**Crystals that contain phosphorus and their mean nearest-neighbour distance and minimum direct gap**

We calculated the mean nearest-neighbour distance and minimum direct gap of 13 crystals that contain phosphorus. The method was RPBE+D3. The calculations ran in GPAW 26.7.0. The mean atomic mass is not a result of the calculations. It follows from the formula.

```json
[
  {"crystal": "AlBPN (P-6m2)", "mean atomic mass (u)": 20.7, "mean nearest-neighbour distance (Å)": 1.835, "minimum direct gap (eV)": 0.5},
  {"crystal": "GaBPN (P-6m2)", "mean atomic mass (u)": 31.4, "mean nearest-neighbour distance (Å)": 1.877, "minimum direct gap (eV)": 0.6},
  {"crystal": "AlGaPN (Pmc2_1)", "mean atomic mass (u)": 35.4, "mean nearest-neighbour distance (Å)": 2.060, "minimum direct gap (eV)": 0.4},
  {"crystal": "AlGa2BP4 (Pm)", "mean atomic mass (u)": 37.6, "mean nearest-neighbour distance (Å)": 2.189, "minimum direct gap (eV)": 0.8},
  {"crystal": "GaP (R-3m)", "mean atomic mass (u)": 50.3, "mean nearest-neighbour distance (Å)": 2.311, "minimum direct gap (eV)": 1.2},
  {"crystal": "AlP (zinc blende)", "mean atomic mass (u)": 29.0, "mean nearest-neighbour distance (Å)": 2.376, "minimum direct gap (eV)": 3.3},
  {"crystal": "AlGa2P3 (Imm2)", "mean atomic mass (u)": 43.2, "mean nearest-neighbour distance (Å)": 2.379, "minimum direct gap (eV)": 2.1},
  {"crystal": "GaP (wurtzite)", "mean atomic mass (u)": 50.3, "mean nearest-neighbour distance (Å)": 2.390, "minimum direct gap (eV)": 1.4},
  {"crystal": "AlGaInP3 (Cm)", "mean atomic mass (u)": 50.7, "mean nearest-neighbour distance (Å)": 2.405, "minimum direct gap (eV)": 1.6},
  {"crystal": "Ga3As2P (Imm2)", "mean atomic mass (u)": 65.0, "mean nearest-neighbour distance (Å)": 2.425, "minimum direct gap (eV)": 0.8},
  {"crystal": "SnPbAsP (R3m)", "mean atomic mass (u)": 108.0, "mean nearest-neighbour distance (Å)": 2.610, "minimum direct gap (eV)": 0.7},
  {"crystal": "SnPbSbP (R3m)", "mean atomic mass (u)": 119.7, "mean nearest-neighbour distance (Å)": 2.665, "minimum direct gap (eV)": 0.8},
  {"crystal": "NaSrIn3P4 (P-43m)", "mean atomic mass (u)": 64.3, "mean nearest-neighbour distance (Å)": 2.674, "minimum direct gap (eV)": 0.4}
]
```

Compare AlP with AlGa2P3. The mean nearest-neighbour distance is almost equal, 2.376 Å against 2.379 Å. The minimum direct gap is not, 3.3 eV against 2.1 eV. There is no clear link between the mean nearest-neighbour distance and the minimum direct gap in this set. Split the table into two groups. The 3 crystals that contain nitrogen have a mean minimum direct gap of 0.5 eV. The rest have a mean of 1.3 eV.